## Calculated density, formation energy and volume per atom for crystals of space group Pnma

What follows are calculated density, formation energy and volume per atom for 11 crystals of space group Pnma. I did the calculations in SevenNet 0.13.0 at the SevenNet-l3i5 level. Keep in mind that the mean atomic mass is not a computed result. It is fixed by the composition.

```
crystal,density (g/cm³),formation energy (eV/atom),mean atomic mass (u),volume per atom (Å³)
MoGe2,8.296,-0.177,80,16.09
MnB,6.388,-0.300,33,8.55
CoNiSi,7.511,-0.536,49,10.74
FeCoP,7.460,-0.581,49,10.81
CrP,5.675,-0.611,41,12.14
CoP,6.527,-0.625,45,11.44
TiNiGe,7.081,-0.715,60,14.01
ZrNbP,6.721,-0.859,72,17.72
TiB,4.574,-0.867,29,10.65
In2SnO5,5.959,-1.453,54,14.92
Li2HClO,1.436,-1.681,13,15.35
```

MoGe2 comes out on top in density at 8.296 g/cm³, while Li2HClO sits at the bottom with 1.436 g/cm³. There is a loose tendency for crystals with a higher mean atomic mass to have a higher density too.

ZrNbP and CoNiSi don't fit the trend. Although ZrNbP has the higher mean atomic mass (72 u versus 49 u), its density is lower: 6.721 g/cm³ against 7.511 g/cm³. For ZrNbP the volume per atom is 17.72 Å³, against 10.74 Å³ for CoNiSi. That is what makes ZrNbP less dense, even with its heavier atoms.